I calculated the lattice parameter a and minimum direct gap of 6 crystals of space group P-6m2 that contain tellurium with optB88-vdW, using SIESTA, and the values are collected below. I cannot tell from calculations of this kind whether all of these crystals can be made, and some exist only on paper.

```
crystal	a (Å)	minimum direct gap (eV)
La2MgP2Te	4.5586	1.52
La2BeP2Te	4.5892	1.71
La2CdP2Te	4.5790	1.45
WMoTe4	3.6056	0.82
WTeSe	3.4651	0.45
La2ZnP2Te	4.5779	1.50
```

Of all entries, La2BeP2Te shows the largest lattice parameter a, at 4.5892 Å, while the smallest lattice parameter a belongs to WTeSe, at 3.4651 Å. Broadly, the minimum direct gap rises with the lattice parameter a across the table, though not in every case. An exception to this tendency: La2CdP2Te has a lattice parameter a of 4.5790 Å, above the 4.5586 Å of La2MgP2Te, but its minimum direct gap (1.45 eV) is smaller than that of La2MgP2Te (1.52 eV).